The table lists the effective electron mass and minimum direct gap of 10 crystals of three elements, calculated with PBE+D3(BJ) in GPAW 26.7.0.

```
crystal   structure  electron mass (mₑ)  minimum direct gap (eV)
ZrHf3S8       P-3m1               0.566                    0.919
ZnCdCl4        P2/m               0.375                    3.683
CdPbI4         P2/m               0.514                    2.495
NbBr2Cl2         Cm               1.688                    0.904
In2PCl          R3m               0.202                    1.223
BiSbI6         P312               0.346                    1.857
ZrPtS4         C2/m               0.402                    0.692
Al2SeS2       P-3m1               0.241                    0.435
Mg2IBr3        P3m1               0.290                    2.998
MgCdI4         C2/m               0.493                    2.491
```

The data give no clear connection between effective electron mass and minimum direct gap. Crystals that contain cadmium, 3 in total, average 2.890 eV in minimum direct gap, compared with 1.290 eV for the remaining ones.